**Band gap and ionisation energy calculated for films that contain zinc**

For 17 films that contain zinc, the band gap and ionisation energy were obtained from PBE+D3(BJ) calculations carried out in VASP, and the results are compiled below. The geometries used here were obtained from an earlier relaxation with PBE.

| crystal | crystal structure | film | band gap (eV) | ionisation energy (eV) |
|---|---|---|---|---|
| CdZnS2(11-20) | R3m | 8.0 Å | 1.973 | 6.0 |
| ZnHgTeSe(11-20) | R3m | 8.8 Å | 1.046 | 5.3 |
| SrZnPF(100) | – | 8 Å, Zn at the surface | 1.303 | 3.9 |
| CaZn2Sb2(10-11) | – | 14 Å, Zn at the surface | 0.323 | 3.9 |
| MgZnO2(11-20) | R-3m | 9.1 Å | 1.067 | 4.9 |
| ZnO(001) | rock salt | 10.8 Å | 0.664 | 5.2 |
| ZnSe2(110) | Pa-3 | 9.0 Å | 0.861 | 5.2 |
| ZnHgBiBr(11-20) | P3m1 | 9.4 Å | 0.485 | 4.6 |
| ZnAlInO4(11-20) | R3m | 8.2 Å | 1.635 | 6.1 |
| ZnGeP2(110) | I-42d | 3.9 Å | 1.321 | 5.7 |
| ZnHgSe2(11-20) | R3m | 8.5 Å | 1.030 | 5.6 |
| ZnHgSeS(11-20) | P3m1 | 6.2 Å | 1.600 | 5.9 |
| ZnIn2Se4(101) | I-42m | 15.7 Å | 0.886 | 5.8 |
| Zn5Se3S2(100) | I-4m2 | 8.0 Å | 1.973 | 5.8 |
| ZnHg2SeS2(11-20) | P3m1 | 10.4 Å | 0.784 | 5.6 |
| MgZn2O3(11-20) | P3m1 | 9.8 Å | 1.579 | 5.6 |
| Zn3TeSeS(010) | Cm | 6.1 Å | 1.993 | 5.6 |

A higher ionisation energy is generally accompanied by a larger band gap, although the trend is not strict. One counterexample is found in ZnHg2SeS2(11-20), whose ionisation energy is higher than that of SrZnPF(100) (5.6 eV against 3.9 eV) while its band gap is smaller (0.784 eV against 1.303 eV). A mean band gap of 1.665 eV is found for the 5 crystals that contain sulfur, and of 1.017 eV for the others.